# How crystals that contain sodium compare in band gaps

Calculations with PBEsol in FLEUR supply the band gaps of 10 crystals that contain sodium, which the following table sets side by side. We take the structures as relaxed with PBE and do not relax them again. One column, the mean atomic mass, stands apart: the formula determines it, not the calculations.

| crystal | structure | band gap (eV) | mean atomic mass (u) |
|---|---|---|---|
| NaS | P-62m | 0.76 | 27.5 |
| NaBeAs | P6_3/mmc | 1.26 | 35.6 |
| Na2Se | P6_3/mmc | 1.02 | 41.7 |
| Na3Li3Sb2 | P3m1 | 0.87 | 41.7 |
| NaYS2 | R-3m | 2.21 | 44.0 |
| NaAgO | half-Heusler | 0.00 | 49.0 |
| Na2BiSbTeS3 | Cm | 0.78 | 75.1 |
| Na2Pt | P6_3/mmc | 0.00 | 80.4 |
| Na2Au | I4/mcm | 0.00 | 81.0 |
| Na2Pb7 | P-3m1 | 0.00 | 166.3 |

Among the crystals, 3 contain sulfur. Their mean band gap is 1.25 eV, against 0.45 eV for all the others. Sort the crystals by band gap, and their mean atomic masses mostly run the other way. The trend does not hold for NaYS2 and NaS. The band gap of NaYS2 (2.21 eV) exceeds that of NaS (0.76 eV), while the mean atomic mass of NaYS2 (44.0 u) is higher than the 27.5 u of NaS.